For 11 films with (110) faces, surface energy and mean nearest-neighbour distance were calculated with PET-OMat-S in UPET 0.3.1 and are given in the table.

| crystal | crystal structure | film | surface energy (J/m²) | mean nearest-neighbour distance (Å) |
|---|---|---|---|---|
| InTe(110) | rock salt | 20.0 Å | 0.238 | 3.085 |
| BaS(110) | rock salt | 13.7 Å | 0.634 | 3.097 |
| CrCoIrPb(110) | F-43m | 4.5 Å | 0.765 | 2.467 |
| Ag5Au4(110) | I4/mmm | 6.1 Å | 0.797 | 2.894 |
| LiPd(110) | CsCl type | 4.2 Å | 0.953 | 2.637 |
| Al5Ni3Cu2(110) | P4/mmm | 8.3 Å | 1.325 | 2.477 |
| Cu(110) | fcc | 14.2 Å | 1.702 | 2.514 |
| Hf2Ni3Si4(110) | Cmce | 9.6 Å | 1.852 | 2.382 |
| TiFe2Mo(110) | P4/mmm | 4.2 Å | 2.312 | 2.400 |
| BN(110) | zinc blende | 7.7 Å | 2.797 | 1.514 |
| IrMo(110) | Pmma | 5.9 Å | 2.966 | 2.628 |

In surface energy, the table spanned 0.238 J/m² (InTe(110)) to 2.966 J/m² (IrMo(110)). A tendency showed between surface energy and mean nearest-neighbour distance: as one rose, the other mostly fell. The comparison of IrMo(110) with CrCoIrPb(110) ran the other way. With 2.966 J/m² against 0.765 J/m², IrMo(110) had the higher surface energy, yet its mean nearest-neighbour distance of 2.628 Å was larger than the 2.467 Å of CrCoIrPb(110).